Below are the electronic permittivity, effective electron mass and formation energy of 10 crystals that contain zirconium. The values come from PBEsol calculations done in Quantum ESPRESSO 7.5, not from measurement. The mean atomic mass is listed for reference and follows from the formula, not from any calculation.

| crystal | electronic relative permittivity | electron mass (mₑ) | formation energy (eV/atom) | mean atomic mass (u) |
|---|---|---|---|---|
| ZrTiO4 (I4_1/a) | 6.064 | 1.89 | −3.34 | 33.8 |
| ZrCoBi (half-Heusler) | 20.128 | 1.64 | −0.48 | 119.7 |
| ZrO2 (P2_1/c) | 5.301 | 1.41 | −3.55 | 41.1 |
| ZrTiPb2O6 (R3m) | 6.888 | 1.18 | −2.47 | 64.9 |
| ZrO2 (P4_2/nmc) | 5.579 | 0.76 | −3.53 | 41.1 |
| ZrHfO4 (I-4m2) | 4.263 | 0.65 | −3.54 | 55.6 |
| Ba2ZrHfO6 (P4/mmm) | 4.801 | 0.50 | −3.44 | 64.0 |
| Sr2ZrHfO6 (P4/mmm) | 4.493 | 0.50 | −3.39 | 54.1 |
| ZrIrSb (half-Heusler) | 16.036 | 0.40 | −0.96 | 135.1 |
| PbZrO3 (P4mm) | 6.185 | 0.33 | −2.55 | 69.3 |

As a rule, the formation energy tends to be higher where the electronic permittivity is higher. Compare ZrO2 (P2_1/c) and Sr2ZrHfO6: ZrO2 (P2_1/c) has a higher electronic permittivity, 5.301 against 4.493, and still its formation energy of −3.55 eV/atom is lower than the −3.39 eV/atom of Sr2ZrHfO6. The electronic permittivity ranges from 4.263 for ZrHfO4 to 20.128 for ZrCoBi.

Keep in mind that a calculation like this cannot tell whether each of these crystals can be made, and some are known only on paper.